The calculations used PBEsol as implemented in the unnamed plane-wave code. They were carried out for 16 crystals of four elements. The table gives the resulting Debye temperature and maximum zone-centre phonon frequency without LO shift.

\begin{tabular}{lrr}
\hline
crystal & elastic Debye temperature (K) & max. phonon at Γ, no LO shift (cm⁻¹) \\
\hline
ZrVWC2 (R3m) & 551.00 & 671.3 \\
TaWCN (P-6m2) & 602.02 & 742.7 \\
TiTaWC3 (Imm2) & 655.34 & 673.3 \\
In2CuAsS2 (I-4m2) & 258.05 & 302.5 \\
GaInCu2O4 (C2/m) & 398.64 & 679.7 \\
ZnAu2GeTe4 (I-4) & 172.28 & 205.6 \\
LaSc2S4Cl (P4/mmm) & 259.61 & 337.8 \\
ZrTiPb2O6 (Cm) & 281.83 & 715.2 \\
RbSn2AsBr2 (P-6m2) & 171.03 & 160.1 \\
AlGa3In2P6 (P3m1) & 381.37 & 443.1 \\
TiV2CN2 (P-6m2) & 927.36 & 700.0 \\
K2NbRuO6 (Fm-3m) & 693.77 & 835.8 \\
ZrNbMoC2 (R3m) & 571.54 & 632.6 \\
Ca2GaOsO6 (Fm-3m) & 529.32 & 887.7 \\
TiAlWMo (P4mm) & 423.20 & 324.3 \\
CaGaAsO (P6\_3mc) & 362.93 & 617.6 \\
\hline
\end{tabular}

Ca2GaOsO6 has the highest maximum zone-centre phonon frequency without LO shift of the table, 887.7 cm⁻¹. RbSn2AsBr2 has the lowest, 160.1 cm⁻¹. The maximum zone-centre phonon frequency without LO shift and the Debye temperature tend to rise together. This holds for most, though not necessarily all, entries.

Compare ZrTiPb2O6 with ZrNbMoC2. ZrTiPb2O6 has the higher maximum zone-centre phonon frequency without LO shift of the two, 715.2 cm⁻¹ against 632.6 cm⁻¹. Its Debye temperature is still lower, 281.83 K against 571.54 K. This pair is an exception. A further exception involves Ca2GaOsO6 and TiTaWC3. The maximum zone-centre phonon frequency without LO shift is 887.7 cm⁻¹ for Ca2GaOsO6 and 673.3 cm⁻¹ for TiTaWC3. So Ca2GaOsO6 has the higher maximum zone-centre phonon frequency without LO shift. Its Debye temperature of 529.32 K is nevertheless lower than the 655.34 K of TiTaWC3.